Calculated values of density of states near the Fermi level, density and volume per atom are given for 10 crystals of space group F-43m. The calculations used PBE in VASP. Densities calculated with PBE are usually a little low, because its volumes are slightly larger than measured.

| crystal | DOS within 0.2 eV of the Fermi level (states/eV per atom) | density (g/cm³) | volume per atom (Å³) |
|---|---|---|---|
| ZnBe4Pd | 0.2 | 5.831 | 9.9 |
| SrCaTiNbO6 | 0.2 | 4.804 | 12.6 |
| NiCu2Ag | 0.5 | 9.243 | 13.2 |
| CaZrRuPbO6 | 0.3 | 6.702 | 13.3 |
| NaLaHfNbO6 | 0.3 | 6.543 | 13.4 |
| TiNbAlRu | 1.4 | 7.028 | 15.9 |
| GdYAl4 | 0.6 | 4.786 | 20.5 |
| YMgCdAu | 0.5 | 8.007 | 21.9 |
| K2ZrNiO4 | 0.7 | 2.763 | 21.9 |
| SiSnS4 | 1.0 | 1.530 | 49.7 |

The volume per atom and the density of states near the Fermi level broadly move together: crystals with a larger volume per atom generally have a higher density of states near the Fermi level. YMgCdAu and TiNbAlRu run against this: YMgCdAu has the larger volume per atom (21.9 Å³ against 15.9 Å³), yet its density of states near the Fermi level is lower, 0.5 states/eV per atom against 1.4 states/eV per atom. Similarly, NaLaHfNbO6 has a larger volume per atom than NiCu2Ag, at 13.4 Å³ compared with 13.2 Å³, while its density of states near the Fermi level is lower, at 0.3 states/eV per atom compared with 0.5 states/eV per atom.